## A table of density and volume per atom for crystals that contain magnesium

For 19 crystals that contain magnesium, the following table gives the density and volume per atom as calculated with HSE06 in the unnamed code. Unlike the other columns, the mean atomic mass needs no calculation: it comes straight from the formula.

```
crystal     structure  mean atomic mass (u)  density (g/cm³)  volume per atom (Å³)
MgO           WC type                  20.2              3.5                  9.63
MgSe        CsCl type                  51.6              4.2                 20.18
MgTe      zinc blende                  76.0              3.7                 33.76
MgO          wurtzite                  20.2              2.8                 11.79
MgH2         fluorite                   8.8              1.7                  8.82
Mg2Si    antifluorite                  25.6              2.0                 21.22
MgTe         wurtzite                  76.0              3.7                 33.82
MgS       zinc blende                  28.2              2.1                 22.74
MgO         rock salt                  20.2              3.6                  9.27
MgO          P6_3/mmc                  20.2              3.0                 11.00
MgH2           rutile                   8.8              1.4                 10.04
MgB         CsCl type                  17.6              2.4                 12.05
Mg2Sn    antifluorite                  55.8              3.6                 25.74
MgHgSe2         P-4m2                  95.7              5.7                 27.85
MgS          wurtzite                  28.2              2.1                 22.67
MgO       zinc blende                  20.2              2.8                 11.88
MgSe         wurtzite                  51.6              3.3                 26.30
Mg3Sb2          P-3m1                  63.3              4.0                 26.34
MgS         rock salt                  28.2              2.7                 17.61
```

On the whole, crystals with a higher mean atomic mass also have a higher density, though not every pair follows this. MgS (zinc blende) goes against this: its mean atomic mass is higher than that of MgO (WC type) (28.2 u against 20.2 u), yet its density is lower (2.1 g/cm³ against 3.5 g/cm³). MgS (zinc blende) has heavier atoms than MgO (WC type), but they also take up more room, 22.74 Å³ per atom compared with 9.63 Å³. Density is mean atomic mass over volume per atom, so this larger volume is what makes MgS (zinc blende) the less dense crystal. MgS (wurtzite) and MgO (rock salt) also go against the trend: MgS (wurtzite) has the higher mean atomic mass (28.2 u against 20.2 u), yet its density of 2.1 g/cm³ is lower than the 3.6 g/cm³ of MgO (rock salt). For MgS (wurtzite), the volume per atom is 22.67 Å³, while for MgO (rock salt) it is 9.27 Å³. That difference explains why MgS (wurtzite) is less dense than MgO (rock salt) despite its heavier atoms, since density is the mean atomic mass divided by the volume per atom. The density ranges from 1.4 g/cm³ for MgH2 (rutile) up to 5.7 g/cm³ for MgHgSe2.